Lattice parameter a and Young's modulus for a set of crystals of space group Fm-3m that contain oxygen

Given: the lattice parameter a and Young's modulus of 11 crystals of space group Fm-3m that contain oxygen, as calculated with MACE-MPA-0 in MACE.

| crystal | a (Å) | Young's modulus (GPa) |
|---|---|---|
| Mg2Sc6O | 9.126 | 82.13 |
| Ba2TaSnO6 | 8.505 | 151.71 |
| Ba2LuNbO6 | 8.453 | 205.07 |
| NaYZr2O6 | 8.279 | 191.70 |
| Ba2NbRuO6 | 8.213 | 173.53 |
| KNb2BiO6 | 8.160 | 168.28 |
| BaCaTa2O6 | 8.152 | 180.46 |
| Ba2TiRuO6 | 8.091 | 218.73 |
| CaLaTi2O6 | 7.850 | 243.86 |
| WSeO6 | 7.438 | 281.56 |
| LuYAl2O6 | 7.368 | 334.32 |

The Young's modulus ranges from 82.13 GPa for Mg2Sc6O to 334.32 GPa for LuYAl2O6. Where the lattice parameter a is larger, the Young's modulus tends to be lower. Compare Ba2LuNbO6 and KNb2BiO6: Ba2LuNbO6 has the larger lattice parameter a (8.453 Å, 8.160 Å), but the higher Young's modulus (205.07 GPa, 168.28 GPa).